### Table of densities of states near the Fermi level for crystals of three elements

Listed below are 15 crystals of three elements with their densities of states near the Fermi level, as calculated with PBE in SIESTA 5.4.2. The geometries used here came from an earlier relaxation with PBEsol. The mean atomic mass was not a calculated result. It followed directly from the chemical formula.

```
crystal    structure  DOS within 0.2 eV of the Fermi level (states/eV per atom)  mean atomic mass (u)
TaCo2Mo         Pmmm                                                       0.90                 98.69
Fe2Ni3Pt3       P4mm                                                       0.84                109.13
TiWSi2        Pmc2_1                                                       0.70                 71.97
LiTlNi2     P6_3/mmc                                                       0.63                 82.18
MnCrTe2        P-3m1                                                       0.60                 90.53
HfNbSi2         Pmmm                                                       0.54                 81.89
YRu2Si2       I4/mmm                                                       0.50                 69.44
VWN2            Amm2                                                       0.48                 65.70
TiAgSi2       P4/nmm                                                       0.45                 52.98
ZrTi3N4       P4/mmm                                                       0.41                 36.36
ZrTi3N4         C2/m                                                       0.40                 36.36
NiRuSi4       P4/mmm                                                       0.35                 45.35
Zr3CN2         P-3m1                                                       0.31                 52.28
NbSiAs        P4/nmm                                                       0.20                 65.30
Ga2PN           P3m1                                                       0.08                 46.11
```

The table showed a tendency for crystals of higher density of states near the Fermi level to have a higher mean atomic mass. Compared with NbSiAs, ZrTi3N4 (P4/mmm) had a higher density of states near the Fermi level, 0.41 states/eV per atom against 0.20 states/eV per atom, but a lower mean atomic mass, 36.36 u against 65.30 u, contrary to the tendency. TaCo2Mo showed the highest density of states near the Fermi level in the table (0.90 states/eV per atom), while the lowest density of states near the Fermi level, 0.08 states/eV per atom, was found for Ga2PN.